**Density of states near the Fermi level and work function for a set of films with (100) faces**

This table holds 15 films with (100) faces. For each one it gives the density of states near the Fermi level and work function, as calculated with vdW-DF-C09 in SIESTA. The structures used here come from an earlier relaxation with PBEsol.

```
crystal,crystal structure,film,DOS within 0.2 eV of the Fermi level (states/eV per atom),work function (eV)
Ti3Ir3Se2O10(100),–,"10 Å, Se at the surface",0.6,5.9
Cu3Se2(100),P-42_1m,12.5 Å,0.7,5.6
WP(100),Pnma,8.5 Å,0.5,5.0
Pt2SiGe(100),Pmma,9.8 Å,0.2,4.9
ZrHfAs4(100),Pmn2_1,5.5 Å,0.4,4.5
Ag3Sn(100),Pmmn,4.8 Å,0.5,4.4
NbNi3(100),I4/mmm,5.4 Å,1.1,4.3
TaNb3V2C6(100),C2/m,13.8 Å,0.5,4.1
Al4CuRu(100),I422,5.9 Å,0.7,4.1
ZrCuSn2(100),P4/nmm,4.1 Å,0.5,4.1
TiSi2(100),Fddd,9.5 Å,0.5,3.8
Ti2Mo2CN(100),I-4m2,6.3 Å,0.8,3.6
TaNb(100),P2_1/m,5.6 Å,1.2,3.5
ZrTi5N6(100),C2/m,6.4 Å,0.4,3.1
LaFeSi(100),P4/nmm,4.0 Å,0.4,2.6
```

In this table, the work function and the density of states near the Fermi level show no clear relation. Ti3Ir3Se2O10(100) has the largest work function in the table, 5.9 eV. LaFeSi(100) has the smallest, 2.6 eV.